**The electron affinity, ionisation energy and minimum direct gap of films that contain caesium as calculated**

Below are 7 films that contain caesium with their electron affinity, ionisation energy and minimum direct gap. All values are calculated, with HSE06@PBE in GPAW. For the structures I relied on a prior relaxation with LDA.

| crystal | crystal structure | film | electron affinity (eV) | ionisation energy (eV) | minimum direct gap (eV) |
|---|---|---|---|---|---|
| CsPbBr3(010) | Pnma | 4.5 Å | 2.354 | 6.41 | 4.056 |
| Cs2ZrF6(10-10) | P-3m1 | 5.4 Å | 0.579 | 8.94 | 8.373 |
| CsCl(110) | CsCl type | 16.8 Å | 0.705 | 6.45 | 5.743 |
| Cs2TeCl6(111) | Fm-3m | 11.6 Å | 3.162 | 6.44 | 3.442 |
| CsKO(110) | half-Heusler | 9.3 Å | 1.033 | 3.36 | 2.357 |
| Cs2GeCl6(111) | Fm-3m | 22.8 Å | 4.052 | 7.49 | 3.439 |
| CsICl2(11-20) | R-3m | 9.0 Å | 3.184 | 6.37 | 3.358 |

As a rule, the ionisation energy and the minimum direct gap rise together in this table, though not in every case. The tendency does not hold for Cs2GeCl6(111) and CsPbBr3(010). The ionisation energy of Cs2GeCl6(111) is higher (7.49 eV against 6.41 eV), but its minimum direct gap (3.439 eV) is smaller than that of CsPbBr3(010) (4.056 eV). The minimum direct gap of Cs2ZrF6(10-10), 8.373 eV, is the largest in the table, and that of CsKO(110), 2.357 eV, is the smallest.